**Change in volume per atom, maximum atomic spin moment and gap between filled and empty levels of nickel-doped crystals**

This entry lists 9 nickel-doped crystals together with their change in volume per atom, maximum atomic spin moment and gap between filled and empty levels, which I obtained from r2SCAN calculations in the unnamed plane-wave code.

```
crystal    crystal structure                      defect  change in volume (%)  max. spin moment of an atom (μB)  gap between filled and empty levels (eV)
Cu2ZnSnS4                I-4  Ni-doped, cell of 40 atoms                 -2.11                               1.3                                     0.000
GaCuSe2                I-42d  Ni-doped, cell of 40 atoms                 -0.76                               1.3                                     0.000
CuInS2                 I-42d  Ni-doped, cell of 40 atoms                 -2.06                               1.3                                     0.000
PbS                rock salt  Ni-doped, cell of 32 atoms                 -0.59                               1.4                                     0.432
PbSe               rock salt  Ni-doped, cell of 32 atoms                 -0.55                               1.4                                     0.421
Ga2O3                   C2/m  Ni-doped, cell of 30 atoms                 -0.06                               1.9                                     1.292
Ga4CdO7                 C2/c  Ni-doped, cell of 24 atoms                 -0.02                               2.0                                     1.445
KFeSe2                  C2/c  Ni-doped, cell of 32 atoms                 -0.66                               3.3                                     0.625
CrFeO3                   R-3  Ni-doped, cell of 40 atoms                 -0.59                               3.8                                     0.000
```

Crystals with a larger gap between filled and empty levels mostly have a larger change in volume per atom as well, though not without exceptions. An exception I find is Ni-doped KFeSe2, whose gap between filled and empty levels (0.625 eV) is larger than that of Ni-doped PbSe (0.421 eV) while its change in volume per atom (-0.66 %) is smaller than that of Ni-doped PbSe (-0.55 %).